The table lists the formation energy and shear modulus of 9 crystals that contain indium, calculated with MACE-MPA-0 in MACE.

| crystal | structure | formation energy (eV/atom) | shear modulus (GPa) |
|---|---|---|---|
| Sc2GaInO6 | Cm | -2.688 | 46 |
| YSc3In2P5N | C2/m | -0.836 | 41 |
| InPbO3 | cubic perovskite | -1.075 | 36 |
| AlIn2P2N | Pm | -0.232 | 31 |
| AlGaInAs3 | Cc | -0.347 | 27 |
| GaIn5Sb2As4 | Pm | -0.202 | 20 |
| SrInSn | Pnma | -0.502 | 14 |
| In2Au2SnSb | Amm2 | -0.159 | 9 |
| In4Cu | Ccce | 0.012 | 9 |

A higher formation energy mostly goes with a lower shear modulus. One departure from this is found for AlIn2P2N compared with SrInSn. The formation energy is higher for AlIn2P2N (-0.232 eV/atom against -0.502 eV/atom), but the shear modulus is higher (31 GPa against 14 GPa).